### Values of minimum direct gaps obtained for crystals that contain rubidium

For 13 crystals that contain rubidium, the minimum direct gaps were calculated with r2SCAN using GPAW, and the results are given in the following table. Relaxation of the crystal structures had been carried out beforehand with PBEsol. The mean atomic mass did not come from the calculations. It was obtained directly from the formula of each crystal.

```json
[
  {"crystal": "RbF (rock salt)", "mean atomic mass (u)": 52.23, "minimum direct gap (eV)": 6.5},
  {"crystal": "Rb2Ca2BrCl5 (Cmmm)", "mean atomic mass (u)": 50.82, "minimum direct gap (eV)": 5.5},
  {"crystal": "CsRbScTlCl6 (F-43m)", "mean atomic mass (u)": 68.04, "minimum direct gap (eV)": 3.6},
  {"crystal": "CsRbH2 (P4/mmm)", "mean atomic mass (u)": 55.10, "minimum direct gap (eV)": 3.4},
  {"crystal": "Rb2NiF6 (Fm-3m)", "mean atomic mass (u)": 38.18, "minimum direct gap (eV)": 2.6},
  {"crystal": "Rb4SnS4 (P-43m)", "mean atomic mass (u)": 65.42, "minimum direct gap (eV)": 2.6},
  {"crystal": "CsRbHfI6 (F-43m)", "mean atomic mass (u)": 128.70, "minimum direct gap (eV)": 2.4},
  {"crystal": "RbHfCu3Se4 (P-43m)", "mean atomic mass (u)": 85.61, "minimum direct gap (eV)": 1.7},
  {"crystal": "RbNbS3 (Amm2)", "mean atomic mass (u)": 54.91, "minimum direct gap (eV)": 1.3},
  {"crystal": "RbSr2AsI2 (P-6m2)", "mean atomic mass (u)": 98.24, "minimum direct gap (eV)": 1.2},
  {"crystal": "Rb2Pd3Te4 (Fddd)", "mean atomic mass (u)": 111.18, "minimum direct gap (eV)": 0.8},
  {"crystal": "RbTlPtI6 (F-43m)", "mean atomic mass (u)": 138.48, "minimum direct gap (eV)": 0.4},
  {"crystal": "Rb3As (P6_3/mmc)", "mean atomic mass (u)": 82.83, "minimum direct gap (eV)": 0.4}
]
```

Crystals with a higher mean atomic mass tended to have a smaller minimum direct gap. One exception was CsRbHfI6, whose mean atomic mass of 128.70 u was higher than the 82.83 u of Rb3As, while its minimum direct gap, 2.4 eV, was larger than that of Rb3As, 0.4 eV.